Listed are 6 point defects in crystals that contain oxygen with their substitution energy and density of states near the Fermi level, as calculated in GPAW 26.7.0 with PBEsol.

```
crystal,crystal structure,defect,substitution energy (eV),DOS within 0.4 eV of the Fermi level (states/eV per atom)
Zr3O,P6_322,"S-doped, cell of 24 atoms",3.0,0.69
Mg3CuO4,Pm-3m,"Au-doped, cell of 32 atoms",2.4,0.14
GeFe2O4,spinel,"Sb-doped, cell of 28 atoms",1.7,0.49
RhIr3O8,Cmmm,"Bi-doped, cell of 24 atoms",0.7,0.50
RuO2,P4_2/mnm,"Sb-doped, cell of 24 atoms",-0.6,0.61
VO2,P4_2/mnm,"Al-doped, cell of 24 atoms",-1.0,0.49
```

The substitution energy ranged from -1.0 eV for Al-doped VO2 to 3.0 eV for S-doped Zr3O. In this set, density of states near the Fermi level and substitution energy appeared unrelated.

All defects were treated as neutral, with energies referred to atoms exchanged with the pure elements.